For 8 films that contain magnesium, we calculated the ionisation energy, electron affinity and minimum direct gap with PBE, using VASP 6.6.1. The results are collected in the table below. Relaxation of the crystal structures had been carried out earlier, with PBEsol.

```
crystal,crystal structure,film,ionisation energy (eV),electron affinity (eV),minimum direct gap (eV)
MgSiN2(110),I-42d,8.1 Å,5.28,2.8,2.666
Mg3H2I2Cl2(100),–,"7 Å, I at the surface",5.63,3.1,2.492
Mg2Si2SeO5(100),–,"12 Å, Se at the surface",3.94,3.1,0.792
SrMg2Bi2(11-20),P-3m1,9.6 Å,4.00,3.3,0.688
Mg3H2Cl4(100),I4/mmm,14.6 Å,7.40,3.4,4.033
Mg3P2(11-20),P-3m1,8.3 Å,4.34,3.4,0.936
MgZnSe2(11-20),–,"8 Å, Se at the surface",5.96,3.6,2.324
MgZn4S5(100),I-4,17.1 Å,6.01,4.3,1.684
```

- Among these crystals, Mg3H2Cl4(100) has the largest minimum direct gap, 4.033 eV, and SrMg2Bi2(11-20) the smallest, 0.688 eV.
- Crystals with a higher ionisation energy tend to have a larger minimum direct gap as well, although the trend is not strict.
- Compared with MgSiN2(110), MgZn4S5(100) has a higher ionisation energy (6.01 eV versus 5.28 eV) but a minimum direct gap that is smaller (1.684 eV versus 2.666 eV), contrary to the general tendency.